For 6 crystals of space group I4/mmm, the table gives the maximum atomic spin moment, density of states near the Fermi level and degree of spin polarisation near the Fermi level as calculated with r2SCAN using VASP. The crystal structures were relaxed with PBE beforehand.

| crystal | max. spin moment of an atom (μB) | DOS within 0.2 eV of the Fermi level (states/eV per atom) | degree of spin polarisation (%) |
|---|---|---|---|
| CsMn2P2 | 2.26 | 0.59 | 18.06 |
| Na2Ti2Sb2O | 0.68 | 0.32 | 34.25 |
| CrHg2O4 | 1.64 | 0.28 | 51.79 |
| Fe2Ni | 2.85 | 0.70 | 59.16 |
| Fe4Pt | 3.10 | 0.67 | 61.30 |
| CoNi2Cu2 | 1.95 | 0.88 | 66.73 |

The highest density of states near the Fermi level is found for CoNi2Cu2 and the lowest for CrHg2O4, with 0.88 states/eV per atom and 0.28 states/eV per atom. The density of states near the Fermi level and the degree of spin polarisation near the Fermi level mostly rise together across the table. Compared with CrHg2O4, CsMn2P2 has the higher density of states near the Fermi level (0.59 states/eV per atom against 0.28 states/eV per atom) and still the lower degree of spin polarisation near the Fermi level (18.06 % against 51.79 %).